For 10 crystals of the CdI2 type I calculated the mean nearest-neighbour distance, density and band gap with r2SCAN+rVV10, using the unnamed code. The results are in the table below.

| crystal | mean nearest-neighbour distance (Å) | density (g/cm³) | band gap (eV) |
|---|---|---|---|
| CaI2 | 3.129 | 4.0 | 3.91 |
| CoI2 | 2.785 | 5.6 | 0.94 |
| MoTe2 | 2.734 | 7.5 | 0.00 |
| FeBr2 | 2.604 | 4.9 | 0.00 |
| NbSe2 | 2.602 | 6.3 | 0.00 |
| CoBr2 | 2.578 | 5.0 | 1.46 |
| PtSe2 | 2.514 | 9.2 | 0.00 |
| SiSe2 | 2.464 | 4.7 | 0.71 |
| CoCl2 | 2.428 | 3.5 | 1.50 |
| Se2C | 2.250 | 5.6 | 0.00 |

Crystals with a larger band gap mostly have a lower density, though not in every case. One exception is CoI2: its band gap is larger than that of FeBr2 (0.94 eV against 0.00 eV), yet its density is higher (5.6 g/cm³ against 4.9 g/cm³). Averaged over the 4 crystals that contain selenium, the band gap is 0.18 eV, against 1.30 eV for the rest. CoCl2 1.50 eV, CoBr2 1.46 eV, CoI2 0.94 eV: replacing one element by heavier members of its group lowers the band gap at every step.